### Crystals of space group P-3m1 compared by density and product of resistivity and mean free path

For 8 crystals of space group P-3m1 we computed the density and product of resistivity and mean free path at the PBEsol level in VASP. The results are given in the following table.

```
crystal   density (g/cm³)  resistivity × mean free path (×10⁻¹⁶ Ω m²)
SrCd2Si2             5.01                                        14.5
TiAl3Ni2             5.12                                        11.6
SrCu2Sb2             6.36                                        18.4
Lu3Sb2S              9.18                                        25.9
ZrTa2C3             11.78                                        10.0
PdRh                12.42                                         5.0
RhRu2               12.62                                         5.0
CoIr                16.68                                         6.1
```

Crystals with a higher density tend to have a smaller product of resistivity and mean free path, though not in every case. For Lu3Sb2S against SrCd2Si2 it works the other way: the higher density belongs to Lu3Sb2S (9.18 g/cm³ against 5.01 g/cm³), but the product of resistivity and mean free path of Lu3Sb2S is larger (25.9 ×10⁻¹⁶ Ω m² against 14.5 ×10⁻¹⁶ Ω m²). Looking at the density, CoIr comes out on top with 16.68 g/cm³, and SrCd2Si2 comes last with 5.01 g/cm³.